Computed effective hole mass and Poisson's ratio for crystals that contain iodine

The table below lists the effective hole mass and Poisson's ratio of 6 crystals that contain iodine, all of which were calculated with PBE in the unnamed plane-wave code.

```
crystal	structure	hole mass (mₑ)	Poisson's ratio
Li3SI	R3	0.8	0.2458
Cs2Pb2I5Br	I4/mmm	0.2	0.3063
Cs2Pb2IBr5	I4/mmm	0.2	0.3106
Na3SI	Pm-3m	1.0	0.2494
K3SI	R3	1.7	0.2866
Ag3SI	R3	1.3	0.3895
```

The values of effective hole mass give no useful indication of the Poisson's ratio within this set of crystals. The calculated Poisson's ratio reaches its largest value for Ag3SI, namely 0.3895, and its smallest for Li3SI, namely 0.2458.